Calculations with PBE in GPAW 26.7.0 gave the densities of states near the Fermi level shown here for 17 crystals that contain indium. The calculations used structures previously relaxed with PBEsol. The mean atomic mass derives from the composition alone and was not part of the calculations.

| crystal | structure | mean atomic mass (u) | DOS within 0.2 eV of the Fermi level (states/eV per atom) |
|---|---|---|---|
| AlInCO | P3m1 | 42 | 0.14 |
| Li4In2CoCu | R3m | 47 | 0.53 |
| Li2Ga2InAs | P3m1 | 57 | 0.26 |
| BaIn2SnO6 | P4/mmm | 58 | 0.87 |
| Ti2InGe | P6_3/mmc | 71 | 0.62 |
| LaIn3Si2 | P6/mmm | 90 | 0.58 |
| TaInS2 | P-6m2 | 90 | 0.31 |
| InHgS2 | P6_3/mmc | 95 | 0.26 |
| Nb3In | Pm-3n | 98 | 1.55 |
| In3Sb2P | P3m1 | 103 | 0.05 |
| In2CuAg5 | Pmm2 | 104 | 0.32 |
| In2CuSn2 | C2/c | 106 | 0.40 |
| In3Pd2 | P-3m1 | 111 | 0.29 |
| InCuI4 | R-3m | 114 | 0.89 |
| LaIn2Pd | Cmmm | 119 | 0.57 |
| InBi | Immm | 162 | 0.44 |
| InAu3Sb | P2/m | 165 | 0.36 |

A relation between density of states near the Fermi level and mean atomic mass cannot be made out from these values. Whether each of these crystals can be synthesized is not established by these calculations, and some are known only as hypothetical structures.